This table collects WC results for the mean nearest-neighbour distance and work function of 13 films with (100) faces. I performed the calculations with SIESTA 5.4.2.

| crystal | crystal structure | film | mean nearest-neighbour distance (Å) | work function (eV) |
|---|---|---|---|---|
| La2Sb(100) | I4/mmm | 4.6 Å | 3.2054 | 1.94 |
| Ta2Nb5Mo3(100) | – | 8 Å, Ta at the surface | 2.6947 | 3.23 |
| NbMo(100) | – | 8 Å, Mo at the surface | 2.6726 | 3.35 |
| Nb5W2Mo3(100) | – | 8 Å, W at the surface | 2.6692 | 3.40 |
| LiMgPb2(100) | – | 11 Å, Li at the surface | 3.0938 | 3.41 |
| Nb5Re2Mo3(100) | – | 8 Å, Re at the surface | 2.6536 | 3.53 |
| MgInPb2(100) | – | 11 Å, In at the surface | 3.1771 | 3.74 |
| KNi2Se2(100) | I4/mmm | 7.7 Å | 2.5251 | 3.84 |
| Ag3Sn(100) | – | 7 Å, Ag at the surface | 2.9167 | 4.45 |
| ZrCuSiP(100) | P4/nmm | 7.1 Å | 2.4280 | 4.55 |
| VPd3(100) | I4/mmm | 3.8 Å | 2.5271 | 4.72 |
| Zn3Hg3Br2F10(100) | – | 10 Å, Br at the surface | 2.1167 | 5.46 |
| WO2(100) | rutile | 5.0 Å | 1.9425 | 6.07 |

La2Sb(100) shows the largest mean nearest-neighbour distance in the table, 3.2054 Å, while WO2(100) shows the smallest, 1.9425 Å. As a rule, though not without exceptions, the crystals with a larger work function are those whose mean nearest-neighbour distance is smaller. An exception: MgInPb2(100) has a larger work function than NbMo(100) (3.74 eV against 3.35 eV), yet its mean nearest-neighbour distance of 3.1771 Å is larger than the 2.6726 Å of NbMo(100).